Table of ionisation energy, band gap, electron affinity and mean nearest-neighbour distance for single layers that contain sulfur

For 9 single layers that contain sulfur, the ionisation energy, band gap, electron affinity and mean nearest-neighbour distance were calculated in VASP 6.6.1 with rSCAN, and the table collects the results.

\begin{tabular}{lrrrr}
\hline
crystal & ionisation energy (eV) & band gap (eV) & electron affinity (eV) & mean nearest-neighbour distance (Å) \\
\hline
GaS & 6.490 & 2.79 & 3.70 & 2.33 \\
InS & 6.011 & 2.31 & 3.70 & 2.53 \\
PtS2 & 6.705 & 2.03 & 4.68 & 2.39 \\
SnS2 & 7.185 & 1.97 & 5.21 & 2.57 \\
WMoS4 & 6.064 & 1.78 & 4.28 & 2.40 \\
HfS2 & 6.782 & 1.70 & 5.09 & 2.54 \\
WMoSe2S2 & 5.739 & 1.68 & 4.06 & 2.44 \\
SnSeS & 6.554 & 1.20 & 5.35 & 2.62 \\
TiS2 & 6.151 & 0.34 & 5.81 & 2.42 \\
\hline
\end{tabular}

At the top of the range in band gap stood GaS with 2.79 eV, and at the bottom TiS2 with 0.34 eV. On the whole, the band gap fell as the electron affinity rose, though not in every case. One exception was SnS2: its electron affinity was larger than that of WMoSe2S2 (5.21 eV against 4.06 eV), yet its band gap was larger (1.97 eV against 1.68 eV).